### Single layers: band gap, ionisation energy and electron affinity

The table below lists the band gap, ionisation energy and electron affinity of 15 single layers, all calculated with RPBE in GPAW. Before these calculations, the structures were relaxed with a different method, PBE.

```
crystal	band gap (eV)	ionisation energy (eV)	electron affinity (eV)
ZrSnS4	0.4	6.55	6.16
ZrTiSn2S8	0.3	6.44	6.19
TiSnS4	0.2	6.37	6.21
ZrSeS	0.8	5.92	5.07
TaRhS4	0.5	5.84	5.33
Bi2Se3	1.2	5.56	4.37
Zr2TeSeS2	0.3	5.54	5.27
GaP	1.3	5.19	3.94
Sb2Se3	0.8	5.12	4.31
Al7GaTe2Se2S4	1.6	5.12	3.50
As2Se3	0.7	5.10	4.39
InCl	2.9	5.06	2.13
Sb2Te3	0.7	4.96	4.22
InBr	2.5	4.86	2.31
InI	2.3	4.69	2.37
```

The highest ionisation energy belongs to ZrSnS4 (6.55 eV). The lowest ionisation energy belongs to InI (4.69 eV). The ionisation energy and the electron affinity mostly rise together here. The tendency does not hold everywhere. Compare GaP and As2Se3: the ionisation energy is 5.19 eV for GaP and 5.10 eV for As2Se3, while the electron affinity is 3.94 eV for GaP and 4.39 eV for As2Se3, so the electron affinity of GaP is smaller. The tendency does not hold for ZrSnS4 and TiSnS4 either. The ionisation energy is higher for ZrSnS4 (6.55 eV) than for TiSnS4 (6.37 eV), but the electron affinity of ZrSnS4 is smaller, 6.16 eV as opposed to 6.21 eV. Sb2Se3 and InCl have nearly the same ionisation energy (5.12 eV and 5.06 eV) but clearly different electron affinities: 4.31 eV and 2.13 eV.